The minimum direct gap, density and formation energy of 14 crystals that contain yttrium were calculated with SIESTA 5.4.2 at the vdW-DF-cx level and are collected in the table.

```json
[
  {"crystal": "Y2H2C", "structure": "I-4m2", "minimum direct gap (eV)": 1.30, "density (g/cm³)": 3.0, "formation energy (eV/atom)": -0.238},
  {"crystal": "LaYAl2S6", "structure": "R32", "minimum direct gap (eV)": 1.30, "density (g/cm³)": 4.0, "formation energy (eV/atom)": -1.839},
  {"crystal": "Y2AsPO8", "structure": "I-4m2", "minimum direct gap (eV)": 3.90, "density (g/cm³)": 4.5, "formation energy (eV/atom)": -2.740},
  {"crystal": "Y2O3", "structure": "Ia-3", "minimum direct gap (eV)": 4.18, "density (g/cm³)": 5.0, "formation energy (eV/atom)": -3.925},
  {"crystal": "Y2ScAlN4", "structure": "Cmmm", "minimum direct gap (eV)": 0.37, "density (g/cm³)": 5.1, "formation energy (eV/atom)": -1.829},
  {"crystal": "YAlO3", "structure": "R-3c", "minimum direct gap (eV)": 5.09, "density (g/cm³)": 5.4, "formation energy (eV/atom)": -3.698},
  {"crystal": "LaYAl2Se6", "structure": "R32", "minimum direct gap (eV)": 0.73, "density (g/cm³)": 5.4, "formation energy (eV/atom)": -1.369},
  {"crystal": "Y2O3", "structure": "P2_1/m", "minimum direct gap (eV)": 2.72, "density (g/cm³)": 5.5, "formation energy (eV/atom)": -3.876},
  {"crystal": "Y2O3", "structure": "P-3m1", "minimum direct gap (eV)": 4.57, "density (g/cm³)": 5.6, "formation energy (eV/atom)": -3.905},
  {"crystal": "YInO3", "structure": "R32", "minimum direct gap (eV)": 2.60, "density (g/cm³)": 6.0, "formation energy (eV/atom)": -2.726},
  {"crystal": "Y3GaN4", "structure": "R-3m", "minimum direct gap (eV)": 1.35, "density (g/cm³)": 6.1, "formation energy (eV/atom)": -1.690},
  {"crystal": "Y3InN4", "structure": "R-3m", "minimum direct gap (eV)": 1.45, "density (g/cm³)": 6.5, "formation energy (eV/atom)": -1.675},
  {"crystal": "YScIn2N4", "structure": "R3m", "minimum direct gap (eV)": 1.28, "density (g/cm³)": 6.8, "formation energy (eV/atom)": -1.132},
  {"crystal": "LuYO3", "structure": "I4/mcm", "minimum direct gap (eV)": 1.95, "density (g/cm³)": 7.6, "formation energy (eV/atom)": -3.533}
]
```

At the top end, Y2H2C reaches a formation energy of -0.238 eV/atom, and at the bottom end Y2O3 (Ia-3) has -3.925 eV/atom. In most cases a crystal with a higher formation energy has a smaller minimum direct gap.

Compare Y2H2C and Y2ScAlN4: -0.238 eV/atom against -1.829 eV/atom for the formation energy, but 1.30 eV against 0.37 eV for the minimum direct gap, so the minimum direct gap of Y2H2C is larger despite its higher formation energy. Splitting the table, the 7 crystals that contain oxygen give a mean formation energy of -3.486 eV/atom, the remainder -1.396 eV/atom.